Calculations with PBEsol in VASP yielded the distance to the site's neighbours and density of states near the Fermi level of 18 point defects in crystals that contain aluminium, which are listed below.

| crystal | crystal structure | defect | mean distance to neighbours (Å) | DOS within 0.4 eV of the Fermi level (states/eV per atom) |
|---|---|---|---|---|
| V2AlC | P6_3/mmc | Si-doped, cell of 32 atoms | 2.77 | 0.547 |
| AlNi | Cmmm | 6.25% Mn, +1.6% biaxial strain in the (110) plane | 2.49 | 0.479 |
| Al9CuAg2 | P4/mmm | Zn-doped, cell of 48 atoms | 2.82 | 0.365 |
| Al6GaSbP6 | R3m | In-doped, cell of 42 atoms | 2.64 | 0.087 |
| Al4NiRu | R-3m | Cu-doped, cell of 24 atoms | 2.52 | 0.458 |
| Al2CuRu | P4/mmm | Cd-doped, cell of 32 atoms | 2.65 | 0.389 |
| AlIr | CsCl type | Zn-doped, cell of 32 atoms | 2.61 | 0.185 |
| AlMoB | Cmcm | Ga-doped, cell of 30 atoms | 2.33 | 0.225 |
| AlPtMo6 | Pm-3 | Ag-doped, cell of 32 atoms | 2.79 | 0.652 |
| Al10WMo | P312 | Ga-doped, cell of 36 atoms | 2.78 | 0.189 |
| AlInTe3 | R-3 | Pb-doped, cell of 30 atoms | 3.06 | 0.200 |
| AlAg | Pm | Si-doped, cell of 32 atoms | 2.83 | 0.312 |
| Al3CoCuIr | P4mm | Cd-doped, cell of 24 atoms | 2.71 | 0.306 |
| AlGaNi2 | Heusler | Zn-doped, cell of 32 atoms | 2.50 | 0.462 |
| Al2Cu2Rh | R3m | 12.5% Si | 2.63 | 0.466 |
| Al6Ag | C2/m | 16.7% Pb | 3.19 | 0.395 |
| Al5Co2Ni2Ir | R3m | 20% Sn | 2.59 | 0.566 |
| Al2CoIr | P4/mmm | 12.5% Au | 2.58 | 0.376 |

The largest distance to the site's neighbours in the table is that of Al6Ag with 16.7% Pb, at 3.19 Å, whereas Ga-doped AlMoB, at 2.33 Å, has the smallest. No clear relation between the density of states near the Fermi level and the distance to the site's neighbours is apparent in these data. Despite a similar density of states near the Fermi level, 0.389 states/eV per atom for Cd-doped Al2CuRu and 0.395 states/eV per atom for Al6Ag with 16.7% Pb, the two crystals differ considerably in distance to the site's neighbours: 2.65 Å and 3.19 Å.